**Calculated defect formation energy and maximum shift of a host atom of point defects in crystals that contain antimony**

Listed below are 13 point defects in crystals that contain antimony with their defect formation energy and maximum shift of a host atom. These are calculated values, obtained with PET-OMAD-S in UPET.

| crystal | crystal structure | defect | defect formation energy (eV) | max. shift of a host atom (Å) |
|---|---|---|---|---|
| Al2InSb3 | P3m1 | Al-on-Sb antisite (site 2 of 6), cell of 36 atoms | 1.783 | 0.18 |
| InSb | Cmcm | In vacancy (site 1 of 2), cell of 23 atoms | 0.790 | 1.17 |
| BaHfBiSb | R3m | Sb vacancy, cell of 27 atoms | 2.751 | 0.43 |
| In4SbAsP2 | Pmm2 | P-on-In antisite (next to 1 As, 2 P and 1 Sb), cell of 32 atoms | 1.708 | 0.24 |
| SnSb | rock salt | Sb-on-Sn antisite, cell of 32 atoms | 0.063 | 0.01 |
| In3Bi2Sb | Pmm2 | In interstitial, cell of 25 atoms | 0.788 | 1.48 |
| AlBSbP | Pmm2 | B-on-P antisite, cell of 32 atoms | 0.473 | 0.42 |
| SrZn2Sb2 | P-3m1 | Sb vacancy, cell of 29 atoms | 2.179 | 0.90 |
| La2Au3Sb | Pmm2 | Au vacancy (next to 1 Au and 2 Sb), +1% biaxial strain in the (001) plane, cell of 23 atoms | 0.791 | 0.21 |
| Sb4Te3Se3 | C2/m | Te-on-Sb antisite (next to 4 Se and 2 Te), cell of 30 atoms | 0.859 | 0.37 |
| In2SbP | P3m1 | Sb-on-In antisite (next to 3 P and 1 Sb), cell of 36 atoms | 1.280 | 0.15 |
| Ga5SbAs4 | Cm | As vacancy (site 4 of 4), cell of 29 atoms | 2.802 | 0.87 |
| Al4GaSb5 | Imm2 | Sb-on-Ga antisite, cell of 50 atoms | 1.074 | 0.21 |

Of the crystals in the table, the In interstitial in In3Bi2Sb has the largest maximum shift of a host atom, at 1.48 Å, and the Sb-on-Sn antisite in SnSb has the smallest maximum shift of a host atom, at 0.01 Å. I see no clear relation between the maximum shift of a host atom and the defect formation energy in this table. I have treated the defects as neutral, and the energies are stated relative to the pure elements, with which atoms are exchanged.